# Worked example with zirconium-doped crystals and their gap between filled and empty levels and distance to the site's neighbours

In this example we computed the gap between filled and empty levels and distance to the site's neighbours of 7 zirconium-doped crystals. Every calculation used PBEsol and was run in GPAW 26.7.0.

```
crystal,crystal structure,defect,gap between filled and empty levels (eV),mean distance to neighbours (Å)
ScIn3N4,Pm-3m,"Zr-doped, cell of 32 atoms",0.00,2.2819
Rb2PbCl6,Fm-3m,"Zr-doped, cell of 36 atoms",1.46,2.4558
HfTeF2,P4/mmm,"Zr-doped, cell of 32 atoms",0.04,2.0809
SnSe2,–,"Zr-doped, sheet, cell of 36 atoms",0.52,2.7035
HfFe2MoSb2,R3m,"Zr-doped, cell of 24 atoms",0.36,2.8277
InBi2SbTe6,–,"Zr-doped, sheet, cell of 20 atoms",0.00,2.8977
ScAlGaN3,P3m1,"Zr-doped, cell of 24 atoms",0.00,2.2016
```

Sorting the crystals by gap between filled and empty levels did not put the distance to the site's neighbours in any clear order.